### The mean nearest-neighbour distance and formation energy of crystals that contain carbon

The table below holds the mean nearest-neighbour distance and formation energy of 9 crystals that contain carbon, obtained from PBEsol calculations performed in CP2K 2026.2. The mean atomic mass requires no calculation, as the formula determines it.

```
crystal      structure  mean nearest-neighbour distance (Å)  formation energy (eV/atom)  mean atomic mass (u)
Si5C             P-6m2                               2.1300                      0.2906                 25.41
LuYB4C4           P4/m                               1.7405                     −0.4578                 35.52
V2WCN2              Pm                               1.9554                     −0.7446                 54.29
HfNb3C4           Pmmn                               2.2359                     −0.6104                 63.16
Si4Ge2Pb3C5         Cm                               2.0870                      0.5348                 67.09
Zr2Hf2C3N          R3m                               2.2761                     −1.3324                 73.68
Hf2MoCN2          P3m1                               2.1823                     −1.3259                 82.16
W2SiC            P-6m2                               2.2886                     −0.0356                101.94
Pb9C               I-4                               2.7456                      0.4605                187.68
```

Pb9C has the largest mean nearest-neighbour distance in the table at 2.7456 Å, while LuYB4C4 has the smallest at 1.7405 Å. In most cases, the mean nearest-neighbour distance is larger where the mean atomic mass is higher. V2WCN2 departs from this trend: its mean atomic mass of 54.29 u exceeds the 25.41 u of Si5C, yet its mean nearest-neighbour distance of 1.9554 Å is smaller than the 2.1300 Å of Si5C.